Using PBE in VASP 6.6.1, I worked out the refractive index and Poisson's ratio for 10 crystals of four elements, and these calculated values make up the table below.

```
crystal     structure  long-wavelength refractive index  Poisson's ratio
CaCdSeS          Pmm2                               2.2            0.404
LaY2ScO6           R3                               2.1            0.318
SrNbAsO6         P312                               2.0            0.308
HfSiN2O          P2_1                               2.0            0.302
ZrHfPb2O6          Cm                               2.4            0.301
ScAl2GaN4        P3m1                               2.4            0.293
TaAlPb2O6      P4/mmm                               2.6            0.256
Al5GaAs3P3       Pmm2                               3.0            0.252
Sc2AlGaN4         R3m                               3.0            0.247
ZnAlGaSe4         I-4                               2.6            0.238
```

- Looking at the Poisson's ratio, the two ends of the range are CaCdSeS at 0.404 and ZnAlGaSe4 at 0.238.
- Broadly speaking, the refractive index falls as the Poisson's ratio rises, though there are some exceptions.
- CaCdSeS and HfSiN2O are a case where the tendency fails, since CaCdSeS has the higher Poisson's ratio (0.404 compared with 0.302) but a refractive index that is higher (2.2 compared with 2.0).
- Another case that does not fit is Al5GaAs3P3 against ZnAlGaSe4. Although Al5GaAs3P3 has the higher Poisson's ratio, at 0.252 rather than 0.238, its refractive index of 3.0 is higher than the 2.6 calculated for ZnAlGaSe4.
- The 5 crystals that contain aluminium have a mean Poisson's ratio of 0.257, whereas the others have a mean of 0.327.